The work function and mean nearest-neighbour distance of 18 films with (100) faces were calculated with PBEsol in VASP 6.6.1, and the results are collected in the following table.

```
crystal         crystal structure                     film  work function (eV)  mean nearest-neighbour distance (Å)
Sn(100)                         –   9 Å, Sn at the surface                4.19                                3.001
Ag2PdSn(100)               Pmn2_1                    9.4 Å                4.63                                2.793
InAu2Sn(100)               Pmn2_1                    8.1 Å                4.30                                2.788
TaNbSb2(100)                 Imm2                    3.7 Å                4.82                                2.736
RuPb2(100)                 rutile                   13.5 Å                3.93                                2.669
TiSi(100)                       –  11 Å, Ti at the surface                3.92                                2.606
WMo2(100)                    Fmmm                    7.8 Å                4.19                                2.599
Ni2AgSn(100)                    –   7 Å, Ni at the surface                4.55                                2.598
Sr2AlSnP2(100)                  –   9 Å, Al at the surface                3.12                                2.556
BaNi2As2(100)              I4/mmm                    8.2 Å                3.71                                2.491
Al2Ni(100)                      –  13 Å, Al at the surface                4.46                                2.485
Al2NiCu(100)                 Imm2                    6.9 Å                4.38                                2.421
Ga5SbP4(100)                I-4m2                    5.9 Å                4.79                                2.375
CoNiSi4(100)               P4/nmm                    7.5 Å                5.04                                2.294
Fe3NiP2(100)               Pmn2_1                    7.0 Å                4.80                                2.210
AlSnBrN2(100)               I-4m2                    5.5 Å                5.23                                2.037
Ti4CN(100)                  I-4m2                    8.3 Å                3.55                                2.035
YSc4N5(100)                  C2/m                    4.6 Å                3.81                                2.021
```

With 3.001 Å, Sn(100) has the largest mean nearest-neighbour distance of all entries, whereas the mean nearest-neighbour distance of YSc4N5(100), 2.021 Å, is the smallest. No clear relation between mean nearest-neighbour distance and work function is apparent in this table. A similar mean nearest-neighbour distance does not imply a similar work function: AlSnBrN2(100) and YSc4N5(100) agree closely in mean nearest-neighbour distance (2.037 Å and 2.021 Å), yet their work functions are 5.23 eV and 3.81 eV.